**Computed values for crystals that contain sulfur: shear modulus and volume per atom**

This table lists the shear modulus and volume per atom of 17 crystals that contain sulfur. All values were calculated with SevenNet-0 in SevenNet 0.13.0.

```
crystal,shear modulus (GPa),volume per atom (Å³)
ZnBe3SO3 (Pm),57,10.140
NbCrS2O10 (P4),46,12.010
Zn4SO3 (P-43m),33,14.115
CsKZnS2O6 (R3m),18,16.024
CoCu5S8 (R-3m),21,16.383
Ba2ZrHfSO5 (Imma),73,16.756
Ti3CrCu2S8 (R-3m),31,17.836
Mn2TeS (C2/m),19,20.517
MgZn6CdS8 (P-42m),27,21.298
ScCuS2 (R-3m),14,21.901
Mg4CdS5 (R3m),21,23.725
GePb3S4 (P4/mmm),26,25.654
Mg4TeSeS2 (R3m),17,26.694
Mg2TeS (P3m1),16,28.376
Hg3TeSeS (P3m1),9,31.541
Hg6Te3SeS2 (P31m),6,32.632
Ba3SiS (Pm-3m),13,40.703
```

For Ba2ZrHfSO5 the shear modulus is 73 GPa. No crystal in the table goes above that. For Hg6Te3SeS2 it is 6 GPa, and none goes below. Now compare volume per atom and shear modulus. Crystals with a larger volume per atom mostly have a lower shear modulus. This is a tendency, not a strict rule. The trend does not hold for every pair. Compare MgZn6CdS8 with CsKZnS2O6. The volume per atom of MgZn6CdS8 is 21.298 Å³, that of CsKZnS2O6 is 16.024 Å³. But the shear modulus of MgZn6CdS8 is higher, at 27 GPa against 18 GPa. Now group the crystals. Take the 5 that contain oxygen. Their shear modulus averages 45 GPa. For the rest, the average is 18 GPa.